## Mean nearest-neighbour distance and formation energy of crystals of three elements

This table holds calculated mean nearest-neighbour distance and formation energy for 9 crystals of three elements. The method is r2SCAN, the program VASP.

```
crystal            structure  mean nearest-neighbour distance (Å)  formation energy (eV/atom)
TiSnO3      cubic perovskite                               2.1197                       -2.39
Li3SbS4                I-43m                               2.5123                       -0.86
Co2Pd3Si10              Immm                               2.3464                       -0.27
Li7SbO6                   R3                               1.9113                       -2.07
Cs3NaH4                 Pmmm                               2.8960                       -0.19
Nb7MoN8                 Pmm2                               2.1950                       -1.23
GeSnPb2                P-4m2                               2.8105                        0.19
LiAuSb                P4_222                               2.7860                       -0.27
GaBN2                   P3m1                               1.6533                       -0.59
```

The highest formation energy in the table belongs to GeSnPb2, 0.19 eV/atom, the lowest to TiSnO3, -2.39 eV/atom. As a rule, where the mean nearest-neighbour distance is larger, the formation energy is higher too. Exceptions exist. For TiSnO3, the mean nearest-neighbour distance is 2.1197 Å and the formation energy -2.39 eV/atom, for GaBN2 they are 1.6533 Å and -0.59 eV/atom, so the mean nearest-neighbour distance of TiSnO3 is larger while its formation energy is lower.